We calculated the electron affinity and ionisation energy of 20 films with (10-10) faces with LDA, using CP2K 2026.2, and the results are listed below. Before running these calculations, we relaxed all structures with PBEsol.

| crystal | crystal structure | film | electron affinity (eV) | ionisation energy (eV) |
|---|---|---|---|---|
| KTlCl2(10-10) | P-3m1 | 7.5 Å | 2.81 | 6.3 |
| GaN(10-10) | – | 8 Å, Ga at the surface | 4.41 | 6.0 |
| AlInO3(10-10) | P6_3/mmc | 11.3 Å | 4.72 | 5.9 |
| AlN(10-10) | wurtzite | 10.8 Å | 3.14 | 5.9 |
| AlGa2N3(10-10) | – | 8 Å, Al at the surface | 3.88 | 5.7 |
| Zn2SeS(10-10) | P6_3mc | 10.1 Å | 4.06 | 5.6 |
| MgO(10-10) | P6_3/mmc | 9.1 Å | 2.54 | 5.6 |
| VAlC2(10-10) | P6_3mc | 8.6 Å | 5.37 | 5.4 |
| AlInCu2O4(10-10) | P-3m1 | 5.3 Å | 4.81 | 5.4 |
| AlAs(10-10) | wurtzite | 13.9 Å | 3.95 | 5.4 |
| InAs(10-10) | wurtzite | 3.7 Å | 3.83 | 5.2 |
| Ga2InN3(10-10) | – | 8 Å, In at the surface | 4.83 | 5.1 |
| ZnS(10-10) | P6_3mc | 10.9 Å | 4.26 | 5.1 |
| GaAs(10-10) | wurtzite | 6.9 Å | 4.01 | 5.0 |
| SiC(10-10) | P6_3mc | 8.0 Å, H-capped | 2.19 | 5.0 |
| ScGaN2(10-10) | R-3m | 3.6 Å | 3.86 | 4.8 |
| Pb3Te2Se(10-10) | P-3m1 | 15.5 Å | 4.28 | 4.8 |
| Sc2Al3InN6(10-10) | P31m | 4.9 Å | 2.97 | 4.6 |
| GaSb(10-10) | wurtzite | 14.9 Å | 4.20 | 4.6 |
| SnC(10-10) | wurtzite | 12.3 Å, H-capped | 2.26 | 4.4 |

VAlC2(10-10) comes out on top in electron affinity, at 5.37 eV, while SiC(10-10) sits at the bottom with 2.19 eV. Sorting by ionisation energy does not bring any clear order into electron affinity for this set.